**Mean nearest-neighbour distance and surface energy across a set of films that contain chromium**

What follows is a table of 12 films that contain chromium together with their mean nearest-neighbour distance and surface energy. The values are not measured but calculated, using SevenNet-0 as implemented in SevenNet 0.13.0.

\begin{tabular}{lrrrr}
\hline
crystal & crystal structure & film & mean nearest-neighbour distance (Å) & surface energy (J/m²) \\
\hline
CrAu3(111) & Cu3Au type & 9.3 Å & 2.847 & 0.71 \\
CrSb2(010) & Pnnm & 13.8 Å & 2.665 & 0.63 \\
Cr2MoGe6(001) & C222 & 13.4 Å & 2.569 & 0.91 \\
CrGe(001) & P2\_13 & 9.4 Å & 2.495 & 1.11 \\
CrWSi4(100) & Cmmm & 4.4 Å & 2.488 & 1.34 \\
Cr2WSi6(001) & C222 & 6.4 Å & 2.469 & 1.61 \\
CrSi2(110) & I4/mmm & 10.9 Å & 2.437 & 1.62 \\
Ti3CrN4(010) & C2/m & 7.4 Å & 1.995 & 2.17 \\
Nb2CrCN2(010) & Imm2 & 4.3 Å & 1.985 & 0.81 \\
VCrMo2N4(11-20) & P-3m1 & 4.2 Å & 1.978 & 1.80 \\
Zr2Ti2CrN5(010) & Immm & 4.4 Å & 1.977 & 1.18 \\
CrB4(110) & Immm & 9.6 Å & 1.779 & 2.37 \\
\hline
\end{tabular}

- Among these crystals the surface energy is highest for CrB4(110), at 2.37 J/m², and lowest for CrSb2(010), at 0.63 J/m².
- Comparing the mean nearest-neighbour distance with the surface energy, one finds that a larger mean nearest-neighbour distance goes with a lower surface energy in most of the table.
- Compare CrWSi4(100) and Nb2CrCN2(010). Although the mean nearest-neighbour distance of CrWSi4(100) is larger (2.488 Å against 1.985 Å), its surface energy (1.34 J/m²) is higher than the 0.81 J/m² of Nb2CrCN2(010).
- Ti3CrN4(010) and Nb2CrCN2(010) have nearly the same mean nearest-neighbour distance, 1.995 Å and 1.985 Å, but their surface energies differ clearly, at 2.17 J/m² and 0.81 J/m².